For 13 crystals that contain nitrogen, the table gives the minimum direct gaps as calculated with LDA. The calculations were run in FLEUR. The calculations start from structures that were relaxed earlier with PBE+D3(BJ). The mean atomic mass in the table is not a result of the calculations. It follows directly from the chemical formula.

```
crystal,structure,minimum direct gap (eV),mean atomic mass (u)
ZrTiN2Cl2,Pmm2,0.94,40
ZrIN,R-3m,1.69,77
Al2InN3,P-3m1,1.71,35
HfIN,R-3m,2.07,106
CaScH2N,P-6m2,0.49,20
ZrBrN,R-3m,1.97,62
HfTiN2Cl2,Pmm2,0.88,54
ScAl2N3,P-3m1,2.41,23
GaN,rock salt,2.70,42
HfNCl,Pmmn,2.00,76
MgZnBrN,R3m,1.23,46
GaN,wurtzite,1.85,42
TiSnN2Cl2,Pmm2,1.32,44
```

There is no clear connection here between the mean atomic mass and the minimum direct gap. The largest minimum direct gap in the table belongs to GaN (rock salt) (2.70 eV), and the smallest to CaScH2N (0.49 eV).